Using SIESTA at the optB88-vdW level, we calculated the outward shift of the neighbours, defect formation energy and maximum shift of a host atom of 6 oxygen vacancies in crystals that contain oxygen. The results are tabulated below.

| crystal | crystal structure | defect | mean outward shift of neighbours (Å) | defect formation energy (eV) | max. shift of a host atom (Å) |
|---|---|---|---|---|---|
| Ru3PbO8 | Cmmm | O vacancy (next to 1 O, 1 Pb and 2 Ru), cell of 23 atoms | -0.25 | 2.4 | 0.8 |
| Au2O | Pn-3m | O vacancy, cell of 23 atoms | -0.34 | 0.3 | 0.3 |
| CaCl2O4 | – | O vacancy, sheet, cell of 27 atoms | -0.60 | 0.3 | 0.6 |
| IrO2 | P4_2/mnm | O vacancy, cell of 23 atoms | -0.17 | 3.9 | 0.3 |
| NbAlO4 | P2_12_12 | O vacancy (next to 1 Al and 2 Nb), cell of 23 atoms | 0.06 | 6.7 | 0.4 |
| Ba2NbSnO6 | P4/mmm | O vacancy (next to 2 Sn), cell of 29 atoms | -0.21 | 3.1 | 0.2 |

There is a broad tendency for a higher defect formation energy to go with a larger outward shift of the neighbours.